# Calculated volume per atom and band gap of crystals of 5 elements

Calculated volume per atom and band gap for 9 crystals of 5 elements. Method: LDA. Code: CP2K.

| crystal | structure | volume per atom (Å³) | band gap (eV) |
|---|---|---|---|
| ZnCd2Hg3Te3S3 | Cm | 27.890 | 0.00 |
| Al2Ga2GeSb2Te | C2 | 26.934 | 0.65 |
| Zn2Al2GaInO8 | C2/m | 10.250 | 2.56 |
| AlGa3In2AsP5 | P1 | 21.753 | 1.25 |
| Y2ScCu2AgO6 | C2 | 14.165 | 2.51 |
| AlGa3InAs3P2 | Cm | 22.190 | 0.88 |
| AlGaInSb2P | C222_1 | 26.769 | 0.22 |
| ScAlGa2In2N6 | P1 | 12.668 | 1.93 |
| GaCd2AgSe2S2 | Fmm2 | 23.928 | 0.52 |

Band gap runs from 0.00 eV for ZnCd2Hg3Te3S3 up to 2.56 eV for Zn2Al2GaInO8. Crystals with a larger band gap mostly have a smaller volume per atom. Not without exceptions. Al2Ga2GeSb2Te and AlGaInSb2P go against this. Band gap: 0.65 eV for Al2Ga2GeSb2Te, 0.22 eV for AlGaInSb2P. Volume per atom: 26.934 Å³ for Al2Ga2GeSb2Te, 26.769 Å³ for AlGaInSb2P. So Al2Ga2GeSb2Te has the larger band gap but the larger volume per atom.

Expect the LDA band gaps to be smaller than measured ones, as they usually are. Not all of these crystals may be possible to make. Calculations of this kind cannot tell. Some are only known on paper.